Crystals of space group Amm2 that contain bismuth: band gap and formation energy

Calculations with r2SCAN in GPAW give the band gap and formation energy of the 7 crystals of space group Amm2 that contain bismuth listed here. Mean atomic masses are given for reference. They follow from the chemical formulas and are not results of the calculations.

```
crystal    band gap (eV)  formation energy (eV/atom)  mean atomic mass (u)
Sr2TaBiO6           3.67                      -2.604                 66.12
Ca2TaBiO6           3.47                      -2.604                 56.61
Ba2TaBiO6           0.95                      -2.626                 76.06
TiFeBi2O6           0.33                      -1.840                 61.77
ScPb2BiO6           0.16                      -1.750                 76.43
InAg9AuBi           0.00                       0.004                124.30
ScSn2BiO6           0.00                      -1.685                 58.73
```

Of the crystals in the table, InAg9AuBi has the highest formation energy at 0.004 eV/atom, and Ba2TaBiO6 has the lowest, at -2.626 eV/atom. Crystals with a larger band gap tend to have a lower formation energy. The trend does not hold everywhere. Compared with Ba2TaBiO6, Sr2TaBiO6 has a larger band gap (3.67 eV against 0.95 eV), but its formation energy is higher (-2.604 eV/atom against -2.626 eV/atom). A mean formation energy of -2.611 eV/atom is found for the 3 crystals that contain tantalum, against -1.318 eV/atom for all other entries.